What follows is a table of effective hole mass, band gap and effective electron mass for 6 crystals of three elements, computed with Quantum ESPRESSO at the r2SCAN level. The crystal structures used here had already been relaxed with PBE before these calculations were run.

```
crystal  structure  hole mass (mₑ)  band gap (eV)  electron mass (mₑ)
MgSiO3         R3c            1.83           5.71               0.417
ZrHf3O8         P1            2.52           4.21               1.547
LaScO3       P-3m1            3.60           3.54               1.579
Na3IO        Pm-3m            1.53           2.55               0.296
Li4AgI5     I4/mmm            0.49           2.11               0.761
TiSiC2        P3m1            0.72           0.79               1.136
```

As a rule, though not without exceptions, the crystals whose effective hole mass is larger are also those whose band gap is larger. One departure from this trend is LaScO3: its effective hole mass of 3.60 mₑ is larger than that of MgSiO3 (1.83 mₑ), yet its band gap, 3.54 eV, is smaller than the 5.71 eV of MgSiO3. Among the crystals listed, the largest band gap belongs to MgSiO3 (5.71 eV) and the smallest band gap to TiSiC2 (0.79 eV).